## Density and volume per atom across crystals that contain hafnium

Here are 6 crystals that contain hafnium with their density and volume per atom. The values come from PBE calculations run in the unnamed plane-wave code. The mean atomic mass column comes straight from the formula, not from the calculations.

| crystal | structure | density (g/cm³) | volume per atom (Å³) | mean atomic mass (u) |
|---|---|---|---|---|
| HfTeSe5 | P3m1 | 5.8 | 28.5 | 100.14 |
| Hf16N5 | C2 | 13.0 | 17.8 | 139.33 |
| HfB2 | R-3m | 9.4 | 11.7 | 66.70 |
| NaHf | P4/mmm | 6.6 | 25.4 | 100.74 |
| HfGe3 | Cu3Au type | 9.0 | 18.4 | 99.09 |
| HfO2 | F-43m | 10.8 | 10.7 | 70.16 |

There is a general tendency for the density to be lower where the volume per atom is larger, with some exceptions. Hf16N5 doesn't fit that tendency. Its volume per atom is larger than that of HfB2 (17.8 Å³ against 11.7 Å³), yet its density is higher (13.0 g/cm³ against 9.4 g/cm³). Why is Hf16N5 denser when its volume per atom is larger? Its atoms are heavier on average, 139.33 u versus 66.70 u for HfB2, and with density being mean atomic mass divided by volume per atom, that's the whole story.